We calculated the formation energy and band gap of 8 crystals of space group I4mm that contain nitrogen using PBE as implemented in Quantum ESPRESSO. The table below collects the values. The column of mean atomic masses derived from the formulas, not from the calculations. Not all of these crystals were necessarily makeable, and calculations like these could not tell. Some existed only on paper.

\begin{tabular}{lrrr}
\hline
crystal & mean atomic mass (u) & formation energy (eV/atom) & band gap (eV) \\
\hline
YScInN3 & 48.45 & -1.060 & 0.697 \\
Ta3Nb4N7 & 72.32 & -0.965 & 0.000 \\
Zr3Hf3WN7 & 77.93 & -1.459 & 0.000 \\
Zr2NbCN2 & 52.56 & -1.270 & 0.000 \\
Zr2Ta3C2N3 & 79.13 & -1.031 & 0.000 \\
YSc3In3N7 & 47.59 & -0.896 & 0.275 \\
YScGaN3 & 40.93 & -1.094 & 0.595 \\
YScAlN3 & 33.81 & -1.383 & 0.453 \\
\hline
\end{tabular}

Where only one element changed, moving down its group, the band gap went up steadily: YScAlN3 0.453 eV, YScGaN3 0.595 eV, YScInN3 0.697 eV. The band gap and the mean atomic mass tended to move in opposite directions in this table. One exception was YScInN3 compared with YScAlN3. Its band gap was larger, at 0.697 eV versus 0.453 eV, but its mean atomic mass, at 48.45 u, was higher than the 33.81 u of YScAlN3.